# Table: mean nearest-neighbour distance and work function for films with (11-20) faces

Runs with PBEsol in the unnamed plane-wave code give the mean nearest-neighbour distance and work function of 14 films with (11-20) faces shown below.

| crystal | crystal structure | film | mean nearest-neighbour distance (Å) | work function (eV) |
|---|---|---|---|---|
| Ni6Pt(11-20) | R-3m | 3.8 Å | 2.34 | 4.785 |
| PtTeSe(11-20) | P3m1 | 9.8 Å | 2.50 | 4.758 |
| TaSi3Ge2C2(11-20) | P3m1 | 5.1 Å | 2.00 | 4.587 |
| Ag(11-20) | P6_3/mmc | 5.7 Å | 2.78 | 4.258 |
| PdTe2(11-20) | CdI2 type | 4.0 Å | 2.56 | 4.181 |
| ThHg2(11-20) | P6_3/mmc | 7.2 Å | 3.03 | 4.133 |
| ThAl2(11-20) | P6/mmm | 6.6 Å | 2.80 | 4.122 |
| NbSiC2(11-20) | – | 8 Å, Nb at the surface | 1.90 | 4.039 |
| Ta2C(11-20) | – | 8 Å, Ta at the surface | 2.10 | 3.962 |
| TiSe(11-20) | NiAs type | 6.7 Å | 2.47 | 3.947 |
| LaAlSi2(11-20) | P-3m1 | 6.2 Å | 2.59 | 3.880 |
| TaNbN(11-20) | P3m1 | 7.7 Å | 2.08 | 3.688 |
| ZrHfCN(11-20) | R3m | 6.5 Å | 2.13 | 3.415 |
| ScTe(11-20) | NiAs type | 6.1 Å | 2.82 | 3.341 |

Sorted by work function, the crystals show no clear pattern in mean nearest-neighbour distance. Of all entries, ScTe(11-20) shows the smallest work function, 3.341 eV, and Ni6Pt(11-20) the largest work function, 4.785 eV.